This table contains calculated values of the maximum atomic spin moment and maximum gap near the Fermi level for 13 point defects in crystals that contain oxygen. The calculations were made with LAK in VASP. Structures relaxed beforehand with r2SCAN were used.

```
crystal    crystal structure                               defect  max. spin moment of an atom (μB)  max. gap near the Fermi level (eV)
BPO4                     I-4                               20% Zn                               0.1                                 6.7
Na2MoO4               spinel            F-doped, cell of 28 atoms                               0.7                                 3.0
NaScSe2O6               Pnma           Hf-doped, cell of 40 atoms                               0.3                                 3.1
LaGaO3                  R-3c                              16.7% P                               0.3                                 1.1
MgMnO3                   R-3           Sn-doped, cell of 40 atoms                               3.4                                 1.9
Na3ClO                 Pm-3m           Pb-doped, cell of 40 atoms                               0.3                                 1.5
LiTaO3                   R3c           Fe-doped, cell of 40 atoms                               3.4                                 1.7
MgCO3                   R-3c         Mg vacancy, cell of 39 atoms                               0.2                                 5.7
Zn2PHO5                  P-1                             12.5% Sb                               0.4                                 1.9
ScInSi2O7                 C2    Sc interstitial, cell of 34 atoms                               0.4                                 2.6
Li2SiO3               Cmc2_1  Li-on-Si antisite, cell of 48 atoms                               1.0                                 4.5
Zr2HfTiO8              I-42m         Zr vacancy, cell of 23 atoms                               0.7                                 2.9
NaIO4                 I4_1/a            F-doped, cell of 24 atoms                               0.2                                 1.7
```

No clear relation between the maximum gap near the Fermi level and the maximum atomic spin moment is seen in this table. BPO4 with 20% Zn has the largest maximum gap near the Fermi level of the table, 6.7 eV, and LaGaO3 with 16.7% P the smallest, 1.1 eV.